## Calculated Fermi velocity and density of states near the Fermi level for crystals with the fcc structure

Here are 8 crystals with the fcc structure. The columns show Fermi velocity and density of states near the Fermi level. These are calculated values. The method is LDA, and the program is GPAW. A separate method was used for the structures. They were relaxed with PBE first.

```
crystal  mean Fermi velocity (×10⁵ m/s)  DOS within 0.2 eV of the Fermi level (states/eV per atom)
W                                   4.7                                                       1.31
Ni                                  2.7                                                       1.77
Zr                                  4.8                                                       1.53
Ag                                 13.8                                                       0.28
Pt                                  4.2                                                       1.87
Mo                                  5.4                                                       1.27
Ta                                  5.5                                                       1.25
Cu                                 11.9                                                       0.29
```

The top value of the Fermi velocity belongs to Ag: 13.8 ×10⁵ m/s. The bottom value belongs to Ni: 2.7 ×10⁵ m/s. Compare the Fermi velocity with the density of states near the Fermi level. Crystals with a higher Fermi velocity mostly have a lower density of states near the Fermi level. This is a tendency, not a rule. Zr and W break this trend. Zr has the higher Fermi velocity of the two, 4.8 ×10⁵ m/s against 4.7 ×10⁵ m/s. Yet its density of states near the Fermi level is higher: 1.53 states/eV per atom against 1.31 states/eV per atom.